For 7 point defects in crystals that contain tungsten, gap between filled and empty levels and maximum atomic spin moment were calculated with HSE06, using the unnamed code. The results are collected below. The crystal structures had been relaxed with r2SCAN before these calculations.

| crystal | crystal structure | defect | gap between filled and empty levels (eV) | max. spin moment of an atom (μB) |
|---|---|---|---|---|
| Sr2MgWO6 | I4/m | Mg vacancy, cell of 39 atoms | 0.000 | 0.3 |
| Ba2CaWO6 | I4/m | K-doped, cell of 30 atoms | 0.000 | 0.1 |
| BaWO4 | I4_1/a | Cs-doped, cell of 24 atoms | 0.223 | 0.2 |
| CaWO4 | I4_1/a | Ta-doped, cell of 24 atoms | 0.301 | 0.3 |
| ZnWO4 | P2/c | N-doped, cell of 24 atoms | 1.869 | 0.6 |
| WSnO5 | Cm | In-doped, cell of 42 atoms | 2.009 | 0.9 |
| WO3 | Cmcm | H interstitial, cell of 33 atoms | 2.284 | 0.8 |

In general, the maximum atomic spin moment increases with the gap between filled and empty levels, though not in every case. The trend does not always hold. Cs-doped BaWO4 has a larger gap between filled and empty levels than the Mg vacancy in Sr2MgWO6 (0.223 eV against 0.000 eV), yet its maximum atomic spin moment is smaller: 0.2 μB compared with 0.3 μB.